The table lists the formation energy, net spin moment per atom and volume per atom of 9 crystals of four elements, calculated with PBE+U in VASP 6.6.1.

```
crystal                formation energy (eV/atom)  net moment per atom (μB)  volume per atom (Å³)
Gd3Al3SiB2 (P6_3/mmc)                       -0.36                      0.00                  18.6
SrCrFeO4 (Cmc2_1)                           -2.23                      0.00                  14.8
Ni2HgP2O8 (Fddd)                            -1.91                      0.00                  12.4
VCo2MoO8 (C2/m)                             -1.70                      0.08                  12.3
Rb2KVF7 (P4/mbm)                            -3.11                      0.09                  18.4
Ba4TiV2O10 (I4/mmm)                         -3.10                      0.12                  14.1
Tl2NiAsO4 (P2_1)                            -1.22                      0.12                  18.8
Na4Li2NiO4 (P2_1/m)                         -1.54                      0.18                  12.1
SrCo2P2O8 (P-1)                             -2.59                      0.23                  14.1
```

The net spin moment per atom and the volume per atom showed no evident connection across these crystals. The largest volume per atom in the table belonged to Tl2NiAsO4 (18.8 Å³), the smallest to Na4Li2NiO4 (12.1 Å³).